### Calculated effective hole mass and band gap of crystals that contain oxygen

mBJ calculations performed in VASP 6.6.1 provide the effective hole mass and band gap of the 9 crystals that contain oxygen collected here. The calculations were performed on structures relaxed beforehand with LDA. No calculation is needed for the mean atomic mass, which follows from the composition given by the formula.

| crystal | hole mass (mₑ) | mean atomic mass (u) | band gap (eV) |
|---|---|---|---|
| HfTiPb2O6 (P4mm) | 0.594 | 73.7 | 2.331 |
| ZrSnPb2O6 (P4mm) | 0.762 | 72.0 | 3.466 |
| MgZn2CdO4 (P-4m2) | 1.159 | 41.4 | 2.379 |
| GeSnO3 (Amm2) | 1.394 | 47.9 | 2.637 |
| LiAlO2 (R-3m) | 2.121 | 16.5 | 8.705 |
| Li2MnO3 (C2/m) | 2.894 | 19.5 | 3.647 |
| LuScO3 (P3m1) | 0.985 | 53.6 | 5.097 |
| SnSiO3 (Amm2) | 1.242 | 39.0 | 2.091 |
| HfTiPb2O6 (I4/m) | 0.697 | 73.7 | 2.778 |

Mean atomic mass and effective hole mass are negatively correlated in this set: crystals whose mean atomic mass is higher mostly have a smaller effective hole mass. One exception concerns GeSnO3 and MgZn2CdO4. The mean atomic mass is higher for GeSnO3 (47.9 u) than for MgZn2CdO4 (41.4 u), whereas the effective hole mass is larger for GeSnO3 (1.394 mₑ) than for MgZn2CdO4 (1.159 mₑ). No crystal in the table exceeds the effective hole mass of Li2MnO3 (2.894 mₑ), and none falls below that of HfTiPb2O6 (P4mm) (0.594 mₑ).